Results for crystals with the half-Heusler structure: volume per atom, density and band gap

The following 13 crystals with the half-Heusler structure were calculated with PBE in ABINIT. The table gives their volume per atom, density and band gap. The mean atomic mass is not a calculated result but follows directly from the formula.

| crystal | volume per atom (Å³) | density (g/cm³) | band gap (eV) | mean atomic mass (u) |
|---|---|---|---|---|
| HfPtSn | 23.1 | 11.786 | 0.0 | 164 |
| HfNF | 11.5 | 10.162 | 3.9 | 70 |
| MnPtSn | 20.2 | 10.111 | 0.0 | 123 |
| MgAuN | 14.5 | 8.968 | 0.0 | 78 |
| ZrCoSb | 18.9 | 7.954 | 1.1 | 91 |
| AlInHg | 25.2 | 7.524 | 0.0 | 114 |
| YNiSb | 21.5 | 6.939 | 0.3 | 90 |
| CoNiSi | 12.9 | 6.236 | 0.0 | 49 |
| ZrNF | 11.8 | 5.846 | 3.2 | 41 |
| MgAgN | 14.0 | 5.760 | 0.0 | 49 |
| NaAgO | 15.4 | 5.269 | 0.0 | 49 |
| MgCuN | 11.4 | 4.925 | 0.0 | 34 |
| TiNF | 10.0 | 4.493 | 1.6 | 27 |

There is a positive tendency: where the mean atomic mass is higher, the volume per atom is usually larger. HfNF is an exception to this: its mean atomic mass is higher than that of CoNiSi (70 u against 49 u), yet its volume per atom is smaller (11.5 Å³ against 12.9 Å³).

Splitting the table, the 6 crystals that contain nitrogen give a mean volume per atom of 12.2 Å³ and the others a mean of 19.6 Å³. The volume per atom ranges from 10.0 Å³ for TiNF to 25.2 Å³ for AlInHg.

PBE usually gives band gaps that are smaller than measured values.